We calculate the volume per atom and Young's modulus of 14 crystals of space group Cm that contain phosphorus with PET-MAD-S 1.6, using UPET, and collect the values in the table below.

| crystal | volume per atom (Å³) | Young's modulus (GPa) |
|---|---|---|
| TaWMoP3 | 14.880 | 296.2 |
| TaNbP4 | 16.044 | 226.7 |
| Nb3AsP2 | 16.499 | 243.9 |
| Nb2AsP | 16.756 | 239.4 |
| Al3Ga3AsP5 | 20.782 | 116.4 |
| Al2Ga5InP8 | 20.984 | 115.8 |
| Al3Ga2SbP4 | 21.947 | 106.2 |
| Al3Ga3As4P2 | 22.002 | 105.9 |
| Al5Ga3As4P4 | 22.086 | 105.5 |
| Al6SbAsP4 | 22.253 | 104.8 |
| Al5SbAs3P3 | 22.414 | 99.0 |
| Sc3GaP4 | 24.606 | 42.0 |
| Al4In2SbAs3P2 | 24.801 | 86.1 |
| In8SbAsP6 | 27.065 | 72.2 |

Crystals with a larger volume per atom mostly have a lower Young's modulus. Nb3AsP2 departs from this tendency: its volume per atom is larger than that of TaNbP4 (16.499 Å³ against 16.044 Å³), yet its Young's modulus is higher (243.9 GPa against 226.7 GPa). Among the 3 crystals that contain niobium, the mean volume per atom is 16.433 Å³, against 22.165 Å³ for all other entries. TaWMoP3 marks the lower end of the volume per atom values with 14.880 Å³, and In8SbAsP6 the upper end with 27.065 Å³.